Calculated minimum direct gaps of crystals that contain oxygen

Calculated values of minimum direct gaps follow for 20 crystals that contain oxygen. Method: PBE. Program: SIESTA. Mean atomic mass is not a calculated result. It follows from the formula.

| crystal | structure | minimum direct gap (eV) | mean atomic mass (u) |
|---|---|---|---|
| Hf2S3O | P2_1 | 1.555 | 78 |
| ZrGe3O8 | C222 | 1.892 | 36 |
| BaWO4 | I4_1/a | 4.583 | 64 |
| Zn3P2O8 | C2/c | 3.505 | 30 |
| Zr2HfO6 | P-3m1 | 3.639 | 51 |
| MgO | P4_2/mnm | 3.315 | 20 |
| La3ReO8 | Cmcm | 1.917 | 61 |
| SiO2 | Pna2_1 | 5.812 | 20 |
| NaAlO2 | Fd-3m | 1.417 | 20 |
| Ge2SnO6 | C222 | 2.017 | 40 |
| Na2O | P6_3/mmc | 1.502 | 21 |
| SrCaZrTiO6 | F-43m | 2.377 | 36 |
| ZrO2 | Pbcn | 4.187 | 41 |
| La2ScAlO6 | P4/mmm | 2.938 | 45 |
| TiO2 | P6_222 | 3.436 | 27 |
| BaPbO3 | P6_3/mmc | 0.862 | 79 |
| SiO2 | I-4 | 6.070 | 20 |
| KTaAlBiO6 | P4mm | 2.850 | 55 |
| LaScO3 | cubic perovskite | 2.824 | 46 |
| KScHf2O6 | Amm2 | 3.574 | 54 |

The mean atomic mass and the minimum direct gap appear unrelated across this table. SiO2 (I-4) has the largest minimum direct gap in the table, at 6.070 eV, and BaPbO3 the smallest, at 0.862 eV.